### Calculated band gaps for crystals of space group Imm2

I ran PBEsol calculations in Quantum ESPRESSO 7.5 for 6 crystals of space group Imm2, and the table gives their band gaps. The crystal structures used here had been relaxed beforehand with PBE+D3(BJ). Unlike the other columns, the mean atomic mass follows from the formula alone and needs no calculation.

| crystal | band gap (eV) | mean atomic mass (u) |
|---|---|---|
| Al3B5N8 | 1.57 | 15 |
| AlB7As8 | 0.44 | 44 |
| AlB7N8 | 2.77 | 13 |
| AlB7P8 | 0.46 | 22 |
| ScAlB10N12 | 2.88 | 15 |
| ReMo3S8 | 0.00 | 61 |

Where the band gap is larger, the mean atomic mass is mostly lower. An exception to this is ScAlB10N12. Its band gap (2.88 eV) is larger than that of AlB7N8 (2.77 eV), yet its mean atomic mass (15 u) is higher than the 13 u of AlB7N8. At the top of the band gap range is ScAlB10N12 with 2.88 eV, and at the bottom is ReMo3S8 with 0.00 eV.